### Data set on point defects in crystals that contain tungsten: distance to the site's neighbours and change in volume per atom

Calculated values of distance to the site's neighbours and change in volume per atom are given for 9 point defects in crystals that contain tungsten. All calculations were carried out in LAMMPS at the EAM level.

```
crystal  crystal structure                                               defect  mean distance to neighbours (Å)  change in volume (%)
TaWMo2                P2/m                                               25% Zr                           2.8039                  1.11
Ti2W5                 Fmmm                                               25% Zr                           2.8309                  1.21
WMo3                  Cmmm                                              3.7% Ta                           2.7379                  0.32
TiW7                  Cmmm                                             14.3% Ta                           2.7794                  1.47
WMo5                  P2/m                                             16.7% Ta                           2.7356                  0.22
WMo                   Pmmm                                             6.25% Zr                           2.7809                  0.74
TaW                   Cmmm                                               25% Fe                           2.7609                 -3.37
TaCo6W               P-6m2  8.33% Ni, +0.75% biaxial strain in the (0001) plane                           2.5536                 -0.08
W7Mo                  C2/m                           Zr-doped, cell of 24 atoms                           2.7835                  0.99
```

A broad positive relation between distance to the site's neighbours and change in volume per atom is observed: a larger distance to the site's neighbours mostly goes with a larger change in volume per atom. This does not hold for TaWMo2 with 25% Zr compared with TiW7 with 14.3% Ta. With a larger distance to the site's neighbours, 2.8039 Å versus 2.7794 Å, TaWMo2 with 25% Zr nonetheless has a smaller change in volume per atom, 1.11 % versus 1.47 %. Similarly, the results for TaW with 25% Fe and WMo5 with 16.7% Ta do not fit the tendency. With 2.7609 Å and 2.7356 Å, respectively, the distance to the site's neighbours is larger for TaW with 25% Fe, but the change in volume per atom of TaW with 25% Fe, -3.37 %, is smaller than that of WMo5 with 16.7% Ta, 0.22 %. The smallest change in volume per atom was calculated for TaW with 25% Fe, -3.37 %, whereas TiW7 with 14.3% Ta reaches the largest change in volume per atom in the set, 1.47 %.